Point defects in crystals that contain titanium: density of states near the Fermi level, defect formation energy and maximum shift of a host atom

Below are the density of states near the Fermi level, defect formation energy and maximum shift of a host atom of 14 point defects in crystals that contain titanium. All values come from PBE calculations run in VASP.

```
crystal,crystal structure,defect,DOS within 0.4 eV of the Fermi level (states/eV per atom),defect formation energy (eV),max. shift of a host atom (Å)
Ti3Ir,Pm-3n,"Ir-on-Ti antisite, cell of 32 atoms",1.216,-2.2,0.042
TiCu,P4/nmm,"Ti-on-Cu antisite, cell of 32 atoms",0.796,1.0,0.105
Ti4Al7Pt,Pmmm,"Ti vacancy (next to 10 Al and 2 Ti), cell of 23 atoms",0.609,2.0,0.138
Zr2TiPtSi4,Pm,"Ti-on-Zr antisite (site 2 of 2), cell of 32 atoms",0.561,0.4,0.093
Ti2TaAl8Ru,Amm2,"Al-on-Ti antisite (site 1 of 2), cell of 36 atoms",0.540,1.8,0.064
TiTaAl4,Amm2,"Al vacancy (site 2 of 4), cell of 35 atoms",0.454,1.6,0.109
HfTiSi4,P2/c,"Ti vacancy, cell of 23 atoms",0.431,4.0,0.173
TiSi2,Fddd,"Si-on-Ti antisite, cell of 36 atoms",0.406,2.6,0.110
ZrHfTi2N4,R-3m,"Hf vacancy, cell of 31 atoms",0.365,2.7,0.098
Hf2TiN3,C2/m,"Hf-on-Ti antisite, cell of 36 atoms",0.352,-0.1,0.076
Hf3TiN4,Pmm2,"Hf vacancy (site 1 of 3), cell of 31 atoms",0.295,3.7,0.098
Sr2TiTaO6,P4/mmm,"Ta interstitial, cell of 31 atoms",0.263,8.1,0.482
Ba2TiNbO6,P4/mmm,"Ba vacancy, cell of 29 atoms",0.117,3.5,0.221
Sr3Ti2NbO9,P4/mmm,"Sr vacancy (site 2 of 2), cell of 29 atoms",0.003,3.7,0.118
```

Crystals with a larger maximum shift of a host atom mostly have a higher defect formation energy as well. The tendency does not hold for the Ti vacancy in Ti4Al7Pt and the Hf vacancy in Hf3TiN4. Although the maximum shift of a host atom of the Ti vacancy in Ti4Al7Pt, 0.138 Å, is larger than that of the Hf vacancy in Hf3TiN4, 0.098 Å, its defect formation energy of 2.0 eV is lower than the 3.7 eV of the Hf vacancy in Hf3TiN4. The defects are in the neutral charge state, and their energies are given for exchange of atoms with the pure elements.